## Computed maximum atomic spin moment and gap between filled and empty levels across point defects in crystals that contain gallium

For 8 point defects in crystals that contain gallium, the maximum atomic spin moment and gap between filled and empty levels were calculated with PBE0 using VASP, and the results are given below. A prior relaxation with PBE provided the crystal structures for these calculations.

<table>
<tr><th>crystal</th><th>crystal structure</th><th>defect</th><th>max. spin moment of an atom (μB)</th><th>gap between filled and empty levels (eV)</th></tr>
<tr><td>AlGa2In3As3P3</td><td>P31m</td><td>In-on-P antisite, cell of 36 atoms</td><td>0.250</td><td>0.87</td></tr>
<tr><td>GaInN2</td><td>P3m1</td><td>In vacancy (site 2 of 3), cell of 35 atoms</td><td>0.553</td><td>1.12</td></tr>
<tr><td>GaIn3N4</td><td>P3m1</td><td>Ga vacancy, cell of 31 atoms</td><td>0.587</td><td>1.72</td></tr>
<tr><td>GaAlN2</td><td>R-3m</td><td>12.5% C</td><td>0.291</td><td>0.00</td></tr>
<tr><td>ScGaN2</td><td>R-3m</td><td>Pb-doped, cell of 28 atoms</td><td>0.284</td><td>1.67</td></tr>
<tr><td>GaP</td><td>wurtzite</td><td>Mg-doped, cell of 36 atoms</td><td>0.047</td><td>0.61</td></tr>
<tr><td>GaCuO2</td><td>P6_3/mmc</td><td>Ni-doped, cell of 32 atoms</td><td>0.812</td><td>2.41</td></tr>
<tr><td>MgScGaO4</td><td>R3m</td><td>Mg-on-Ga antisite, cell of 28 atoms</td><td>0.483</td><td>1.16</td></tr>
</table>

The maximum atomic spin moment generally follows the gap between filled and empty levels: a larger gap between filled and empty levels mostly comes with a larger maximum atomic spin moment. Compare the In-on-P antisite in AlGa2In3As3P3 and GaAlN2 with 12.5% C: the gap between filled and empty levels is 0.87 eV for the In-on-P antisite in AlGa2In3As3P3 and 0.00 eV for GaAlN2 with 12.5% C, yet the maximum atomic spin moment of the In-on-P antisite in AlGa2In3As3P3, 0.250 μB, is smaller than that of GaAlN2 with 12.5% C, 0.291 μB.